# Calculated electron affinity and minimum direct gap of films that contain oxygen

The table lists the electron affinity and minimum direct gap of 9 films that contain oxygen, calculated with PBEsol in CP2K 2026.2. Structural relaxation had been done separately, with r2SCAN.

| crystal | crystal structure | film | electron affinity (eV) | minimum direct gap (eV) |
|---|---|---|---|---|
| Sr2ZrTiO6(100) | I4/m | 5.6 Å | 1.923 | 3.58 |
| HfO2(001) | P4_2/mnm | 9.6 Å | 1.996 | 3.98 |
| SrZrO3(001) | Pnma | 8.6 Å | 2.212 | 3.55 |
| SiO2(001) | C2/c | 3.4 Å | 3.650 | 4.87 |
| Bi2TeO2(101) | I4/mmm | 3.8 Å | 3.655 | 1.37 |
| Ag2O(111) | Pn-3m | 5.4 Å | 4.805 | 0.66 |
| InGaZnO4(11-20) | R3m | 6.6 Å | 4.835 | 1.63 |
| MgTaNbO6(100) | P-42_1m | 7.1 Å | 5.234 | 2.83 |
| LiGaPb2O6(10-10) | P-31m | 9.3 Å | 5.703 | 0.63 |

Crystals with a larger minimum direct gap mostly had a smaller electron affinity. This did not hold for SiO2(001) and Sr2ZrTiO6(100). SiO2(001) had a larger minimum direct gap (4.87 eV, against 3.58 eV for Sr2ZrTiO6(100)), and yet its electron affinity was larger: 3.650 eV against 1.923 eV. The smallest minimum direct gap in the table belonged to LiGaPb2O6(10-10) (0.63 eV), the largest to SiO2(001) (4.87 eV).